### Table of Young's modulus, Debye temperature and maximum zone-centre phonon frequency without LO shift: crystals that contain platinum

Using UPET, the Young's modulus, Debye temperature and maximum zone-centre phonon frequency without LO shift of 7 crystals that contain platinum were calculated with PET-OMAD-S. The results are set out in the table below.

| crystal | structure | Young's modulus (GPa) | elastic Debye temperature (K) | max. phonon at Γ, no LO shift (cm⁻¹) |
|---|---|---|---|---|
| NbPt2Si3 | Pmc2_1 | 228.2 | 391.6 | 418.8 |
| PtAs2 | Pa-3 | 195.7 | 340.3 | 274.9 |
| PdPtSi2 | Pmc2_1 | 160.6 | 334.0 | 390.9 |
| Mg2Pt3O8 | P6_3mc | 153.0 | 386.4 | 651.2 |
| PdPtGe2 | Pmc2_1 | 136.2 | 277.3 | 241.1 |
| LiMg2Pt | Heusler | 89.4 | 304.4 | 357.5 |
| PtGe2 | fluorite | 29.6 | 127.6 | 169.7 |

There is a tendency for Young's modulus and Debye temperature to go together: a higher Young's modulus generally comes with a higher Debye temperature. The tendency has exceptions. One is PtAs2, which has a higher Young's modulus than Mg2Pt3O8 (195.7 GPa against 153.0 GPa) but a Debye temperature of 340.3 K, lower than the 386.4 K of Mg2Pt3O8.